The table lists 7 crystals of space group I4/mmm with their c-axis product of resistivity and mean free path, formation energy and basal-plane Drude plasma energy. We calculated these values with PBE, using VASP.

| crystal | c-axis product of resistivity and mean free path (×10⁻¹⁶ Ω m²) | formation energy (eV/atom) | basal-plane Drude plasma energy (eV) |
|---|---|---|---|
| TiAl2W | 8.819 | -0.231 | 3.9 |
| TaMo2 | 10.214 | -0.169 | 7.1 |
| Al3Cu | 6.881 | -0.046 | 10.6 |
| TaW2 | 11.300 | -0.107 | 6.7 |
| MnAu2 | 12.998 | -0.126 | 6.5 |
| Na2PdH2 | 607.530 | -0.265 | 2.5 |
| SrGa4 | 42.413 | -0.417 | 5.1 |

- We observe a positive trend between the basal-plane Drude plasma energy and the formation energy. Exceptions may occur.
- The trend does not hold for TaMo2 and TaW2. TaMo2 has a basal-plane Drude plasma energy of 7.1 eV, which is higher than the 6.7 eV of TaW2. Its formation energy of -0.169 eV/atom is still lower than the -0.107 eV/atom of TaW2.
- The formation energy spans from -0.417 eV/atom for SrGa4 to -0.046 eV/atom for Al3Cu.